Computed mean nearest-neighbour distance and work function for a set of films with (11-20) faces

Below we give the mean nearest-neighbour distance and work function for 11 films with (11-20) faces, as calculated with PBEsol in VASP 6.6.1.

| crystal | crystal structure | film | mean nearest-neighbour distance (Å) | work function (eV) |
|---|---|---|---|---|
| TiTaAlSi(11-20) | – | 7 Å, Al at the surface | 2.510 | 3.73 |
| LaHg2(11-20) | – | 8 Å, Hg at the surface | 3.062 | 3.87 |
| VN(11-20) | wurtzite | 7.4 Å | 1.850 | 4.05 |
| AlBSbN(11-20) | R3m | 8.5 Å | 1.785 | 4.30 |
| Ag(11-20) | hcp | 8.6 Å | 2.773 | 4.30 |
| HgP2(11-20) | P6_3/mmc | 8.2 Å | 2.390 | 4.69 |
| WSiC2(11-20) | P6_3mc | 7.7 Å | 1.893 | 4.71 |
| CuIr(11-20) | R-3m | 8.0 Å | 2.546 | 4.72 |
| Al2NiCuPt(11-20) | P3m1 | 8.1 Å | 2.430 | 4.74 |
| NiRuSi4(11-20) | R-3m | 7.7 Å | 2.347 | 4.84 |
| AsP(11-20) | R3m | 16.3 Å | 2.352 | 4.86 |

We find no clear trend linking the mean nearest-neighbour distance to the work function across these crystals. TiTaAlSi(11-20) and CuIr(11-20) have nearly the same mean nearest-neighbour distance (2.510 Å and 2.546 Å) but clearly different work function (3.73 eV and 4.72 eV).